The table lists the work function and density of states near the Fermi level of 8 films with (001) faces that contain silicon, calculated at the PBE level with Quantum ESPRESSO 7.5.

| crystal | crystal structure | film | work function (eV) | DOS within 0.2 eV of the Fermi level (states/eV per atom) |
|---|---|---|---|---|
| Co2PtIrSi4(001) | – | 9 Å, Pt at the surface | 4.8 | 0.43 |
| Hf2PdSi3(001) | – | 8 Å, Pd at the surface | 4.8 | 0.64 |
| Mo3Si4Ge2(001) | C2/m | 18.6 Å | 4.5 | 0.35 |
| Ni4Si2GeSn(001) | – | 12 Å, Sn at the surface | 4.3 | 0.43 |
| Ta2NbSi6(001) | C222 | 6.6 Å | 4.2 | 0.87 |
| Nb2MnSi6(001) | C222 | 19.6 Å | 3.8 | 0.41 |
| ZrTiSi4(001) | – | 9 Å, Zr at the surface | 3.4 | 0.62 |
| CaLaSi2(001) | – | 8 Å, La at the surface | 2.6 | 0.44 |

Within this table, no clear relation between the density of states near the Fermi level and the work function is apparent.